## Table of mean nearest-neighbour distance and surface energy for films with (001) faces that contain boron

The table below lists the mean nearest-neighbour distance and surface energy of 11 films with (001) faces that contain boron. All values were calculated with SevenNet-0 in SevenNet.

```json
[
  {"crystal": "CoWB(001)", "crystal structure": "Pnma", "film": "13.1 Å", "mean nearest-neighbour distance (Å)": 2.161, "surface energy (J/m²)": 3.69},
  {"crystal": "VB(001)", "crystal structure": "Cmcm", "film": "10.4 Å", "mean nearest-neighbour distance (Å)": 2.003, "surface energy (J/m²)": 3.28},
  {"crystal": "MnB(001)", "crystal structure": "Pnma", "film": "6.2 Å", "mean nearest-neighbour distance (Å)": 1.952, "surface energy (J/m²)": 2.70},
  {"crystal": "CoB(001)", "crystal structure": "Pnma", "film": "5.8 Å", "mean nearest-neighbour distance (Å)": 1.926, "surface energy (J/m²)": 2.69},
  {"crystal": "GdB12(001)", "crystal structure": "Fm-3m", "film": "7.5 Å", "mean nearest-neighbour distance (Å)": 1.714, "surface energy (J/m²)": 2.40},
  {"crystal": "FeB(001)", "crystal structure": "Pnma", "film": "8.0 Å", "mean nearest-neighbour distance (Å)": 1.920, "surface energy (J/m²)": 2.39},
  {"crystal": "Fe2MoB4(001)", "crystal structure": "Immm", "film": "18.8 Å", "mean nearest-neighbour distance (Å)": 1.942, "surface energy (J/m²)": 2.27},
  {"crystal": "ThB12(001)", "crystal structure": "Fm-3m", "film": "7.6 Å", "mean nearest-neighbour distance (Å)": 1.730, "surface energy (J/m²)": 1.94},
  {"crystal": "NiB(001)", "crystal structure": "Cmcm", "film": "8.9 Å", "mean nearest-neighbour distance (Å)": 1.896, "surface energy (J/m²)": 1.88},
  {"crystal": "Mg2MnB6(001)", "crystal structure": "C2/m", "film": "6.1 Å", "mean nearest-neighbour distance (Å)": 1.876, "surface energy (J/m²)": 1.56},
  {"crystal": "ScBN2(001)", "crystal structure": "C2/m", "film": "4.9 Å", "mean nearest-neighbour distance (Å)": 1.641, "surface energy (J/m²)": 0.59}
]
```

The largest mean nearest-neighbour distance in the table belongs to CoWB(001) (2.161 Å). The smallest mean nearest-neighbour distance belongs to ScBN2(001) (1.641 Å). As a rule, crystals with a higher surface energy also have a larger mean nearest-neighbour distance, though the tendency is not strict. One exception is GdB12(001). Its surface energy is higher than that of NiB(001) (2.40 J/m² against 1.88 J/m²), yet its mean nearest-neighbour distance is smaller (1.714 Å against 1.896 Å).